We calculated the volume per atom and Young's modulus of 12 crystals that contain aluminium with optPBE-vdW in VASP. The table collects the results.

| crystal | structure | volume per atom (Å³) | Young's modulus (GPa) |
|---|---|---|---|
| NaAlTe2 | I-42d | 34.5 | 20.2 |
| NaZn2AlTe4 | I-42m | 32.4 | 31.8 |
| AlAuTe2 | I-42d | 31.3 | 46.4 |
| Zn2AlAgTe4 | I-42m | 30.9 | 47.7 |
| Zn2AlAuTe4 | I-42m | 30.6 | 50.6 |
| ZnAlSbSe | R3m | 27.4 | 66.2 |
| Al2Si2TeS | P2/m | 25.3 | 37.5 |
| ZnAlPSe | R3m | 22.3 | 93.5 |
| ZnAlSeN | R3m | 16.2 | 124.2 |
| MnAl2 | P4/mmm | 16.1 | 171.6 |
| Mn2Al | I4/mmm | 11.6 | 310.3 |
| NbAlO4 | P2_12_12 | 10.4 | 258.2 |

In general, the Young's modulus is lower for crystals whose volume per atom is larger. Zn2AlAgTe4 runs against this tendency: its volume per atom is larger than that of Al2Si2TeS (30.9 Å³ vs. 25.3 Å³), but its Young's modulus is higher (47.7 GPa vs. 37.5 GPa). In the table, the largest volume per atom belongs to NaAlTe2 (34.5 Å³) and the smallest volume per atom to NbAlO4 (10.4 Å³). Averaged over the 6 crystals that contain tellurium, the volume per atom is 30.8 Å³. The remaining crystals average 17.3 Å³.

The calculations leave open whether all of these crystals can be made, and some of them exist only on paper.